Each of the 11 films with (10-10) faces in the table was calculated with PBEsol in SIESTA, and the columns give the ionisation energy and minimum direct gap that came out.

```json
[
  {"crystal": "Sn(10-10)", "crystal structure": "P6_3/mmc", "film": "4.0 Å, H-capped", "ionisation energy (eV)": 4.84, "minimum direct gap (eV)": 1.36},
  {"crystal": "ScGaO3(10-10)", "crystal structure": "P6_3/mmc", "film": "5.7 Å", "ionisation energy (eV)": 5.63, "minimum direct gap (eV)": 1.96},
  {"crystal": "MgO(10-10)", "crystal structure": "wurtzite", "film": "8.6 Å", "ionisation energy (eV)": 5.24, "minimum direct gap (eV)": 3.04},
  {"crystal": "AlP(10-10)", "crystal structure": "wurtzite", "film": "10.1 Å", "ionisation energy (eV)": 5.61, "minimum direct gap (eV)": 1.84},
  {"crystal": "ZnS(10-10)", "crystal structure": "wurtzite", "film": "9.8 Å", "ionisation energy (eV)": 6.07, "minimum direct gap (eV)": 2.66},
  {"crystal": "InAs(10-10)", "crystal structure": "wurtzite", "film": "14.9 Å", "ionisation energy (eV)": 4.81, "minimum direct gap (eV)": 0.53},
  {"crystal": "KSnAs(10-10)", "crystal structure": "–", "film": "7 Å, As at the surface", "ionisation energy (eV)": 2.99, "minimum direct gap (eV)": 0.64},
  {"crystal": "SnPb2Te2Se(10-10)", "crystal structure": "P-3m1", "film": "15.4 Å", "ionisation energy (eV)": 4.26, "minimum direct gap (eV)": 0.47},
  {"crystal": "InN(10-10)", "crystal structure": "wurtzite", "film": "6.2 Å", "ionisation energy (eV)": 5.34, "minimum direct gap (eV)": 0.80},
  {"crystal": "ZnTe(10-10)", "crystal structure": "–", "film": "11 Å, Te at the surface", "ionisation energy (eV)": 5.20, "minimum direct gap (eV)": 1.86},
  {"crystal": "Sr2MgH5I(10-10)", "crystal structure": "–", "film": "9 Å, I at the surface", "ionisation energy (eV)": 4.93, "minimum direct gap (eV)": 1.76}
]
```

The ionisation energy and the minimum direct gap broadly move together here. Where the ionisation energy is higher, the minimum direct gap is mostly larger too. An example that breaks the trend is ScGaO3(10-10), which has a higher ionisation energy than MgO(10-10) (5.63 eV and 5.24 eV) but a minimum direct gap that is smaller (1.96 eV and 3.04 eV). Another exception appears when InN(10-10) is compared with ZnTe(10-10). Although InN(10-10) has the higher ionisation energy of the two (5.34 eV versus 5.20 eV), its minimum direct gap of 0.80 eV is smaller than the value of 1.86 eV found for ZnTe(10-10). Averaged over the 3 crystals that contain tin, the ionisation energy is 4.03 eV. For the remaining crystals the average is 5.35 eV. A similar ionisation energy does not mean a similar minimum direct gap. MgO(10-10) and InN(10-10) have 5.24 eV and 5.34 eV for the ionisation energy, but 3.04 eV and 0.80 eV for the minimum direct gap.